# Density, shear modulus and volume per atom computed for crystals of space group Pm-3m

13 crystals of space group Pm-3m were calculated with MACE-MPA-0 in MACE 0.3.16. The table gives their density, shear modulus and volume per atom. The mean atomic mass is not a calculated result. It follows from the formula.

| crystal | density (g/cm³) | mean atomic mass (u) | shear modulus (GPa) | volume per atom (Å³) |
|---|---|---|---|---|
| Sc3AlN4 | 4.157 | 27 | 159 | 10.879 |
| Sc4CN3 | 4.047 | 29 | 131 | 11.993 |
| Ti3CrN4 | 5.673 | 31 | 125 | 9.206 |
| Ti3AlC | 4.233 | 37 | 87 | 14.326 |
| Sc4O | 3.416 | 39 | 45 | 19.041 |
| Ti3AlSi | 3.468 | 40 | 46 | 19.027 |
| Ca4Se3O | 3.587 | 52 | 35 | 23.911 |
| Nb4CN3 | 7.973 | 53 | 82 | 11.082 |
| HfNb3N4 | 9.495 | 64 | 71 | 11.220 |
| Hf3MoC4 | 11.790 | 85 | 208 | 11.962 |
| LiAg2Sn | 7.600 | 85 | 15 | 18.647 |
| La3InO | 7.001 | 110 | 37 | 25.972 |
| Hf4O | 13.496 | 146 | 54 | 17.963 |

Crystals with a larger volume per atom mostly have a lower shear modulus. Compare Sc4CN3 with Nb4CN3: volume per atom 11.993 Å³ and 11.082 Å³, shear modulus 131 GPa and 82 GPa. Here the larger volume per atom comes with the higher shear modulus. Averaged over the 4 crystals that contain carbon, the shear modulus is 127 GPa. The remaining entries average 65 GPa.